For 7 point defects in crystals that contain vanadium, the following table gives the maximum atomic spin moment and density of states near the Fermi level. All values were calculated with PBE, using CP2K 2026.2. The crystal structures had been relaxed beforehand with another method, PBEsol.

```
crystal    crystal structure                                      defect  max. spin moment of an atom (μB)  DOS within 0.4 eV of the Fermi level (states/eV per atom)
ScV2BrN2               P-6m2                 N vacancy, cell of 23 atoms                               0.0                                                      0.729
NbVC2                  P-6m2                Nb vacancy, cell of 35 atoms                               0.4                                                      0.664
Zr3Hf2VN6                 C2  Zr vacancy (site 1 of 3), cell of 35 atoms                               1.7                                                      0.295
Nb4VS8              P6_3/mmc            S interstitial, cell of 27 atoms                               2.0                                                      0.238
Ca3VAs2C               P-6m2                  Sb-doped, cell of 28 atoms                               2.1                                                      0.531
Ti2VPt               Heusler                Pt vacancy, cell of 31 atoms                               2.1                                                      0.944
VMnCS                   P3m1                                       25% N                               2.5                                                      0.605
```

Knowing the density of states near the Fermi level of a crystal in this table tells us little about its maximum atomic spin moment. The largest maximum atomic spin moment in the table belongs to VMnCS with 25% N, at 2.5 μB, and the smallest to the N vacancy in ScV2BrN2, at 0.0 μB.